Calculations with PBEsol, performed in Quantum ESPRESSO 7.5, yield the elastic constant C11, bulk modulus and elastic constant C44 of the 8 crystals of space group P3m1 that contain phosphorus listed below.

```
crystal    C11 (GPa)  bulk modulus (GPa)  C44 (GPa)
InBP2         124.21               88.33       40.6
GaInP2        127.30               73.45       32.4
AlGa2As2P     143.31               75.53       39.1
AlB2AsP2      174.97              107.73       30.6
AlBP2         201.45              108.40       54.9
GaBP2         218.70              112.42       66.2
InBPN         251.38              136.73       48.6
AlBPN         369.11              170.96       78.5
```

The highest elastic constant C44 in the table belongs to AlBPN, with 78.5 GPa, and the lowest to AlB2AsP2, with 30.6 GPa. The bulk modulus and the elastic constant C44 tend to rise together across the table. Of AlB2AsP2 and AlGa2As2P, it is AlB2AsP2 that has the higher bulk modulus (107.73 GPa, against 75.53 GPa for AlGa2As2P). Its elastic constant C44, however, is lower: 30.6 GPa against 39.1 GPa. Although the bulk modulus of AlB2AsP2 (107.73 GPa) is close to that of AlBP2 (108.40 GPa), their elastic constant C44 differs markedly: 30.6 GPa against 54.9 GPa. In the series AlBP2 54.9 GPa, GaBP2 66.2 GPa, InBP2 40.6 GPa, a single element is replaced by the next one down its group, but the elastic constant C44 does not change in one direction throughout.

It should be kept in mind that these calculations say nothing about whether all of the crystals can be made. Several of them exist only on paper.